Table of density and minimum optical phonon frequency for crystals of space group R-3m

Each row is one of 16 crystals of space group R-3m. The columns give the density and minimum optical phonon frequency. These are calculated values (r2SCAN+D3(BJ)-ATM, the unnamed code).

| crystal | density (g/cm³) | min. optical phonon at Γ (cm⁻¹) |
|---|---|---|
| AlGaAu2O4 | 10.01 | 55 |
| YAuO2 | 8.06 | 96 |
| GaCuO2 | 6.34 | 132 |
| LiAg3O2 | 6.28 | 40 |
| YAgO2 | 5.80 | 89 |
| AlGaCu2O4 | 5.79 | 63 |
| Ba2CuO2F | 5.07 | 51 |
| YCuO2 | 5.04 | 127 |
| BaSrTe2 | 4.97 | 81 |
| CdCN2 | 4.83 | 199 |
| NaYO2 | 4.38 | 141 |
| ScAlN2 | 4.26 | 224 |
| ScBN2 | 4.19 | -536 |
| ZrSn3S8 | 4.17 | 28 |
| ZnCl2 | 3.55 | 128 |
| K5CuSb2 | 2.99 | 39 |

ScBN2 has the lowest minimum optical phonon frequency of all entries. ScAlN2 has the highest minimum optical phonon frequency. Minimum optical phonon frequency and density seem unrelated in this set of crystals. Neither follows the other in a clear way. Negative entries in the phonon table are imaginary frequencies. If one appears, the structure is not stable as given.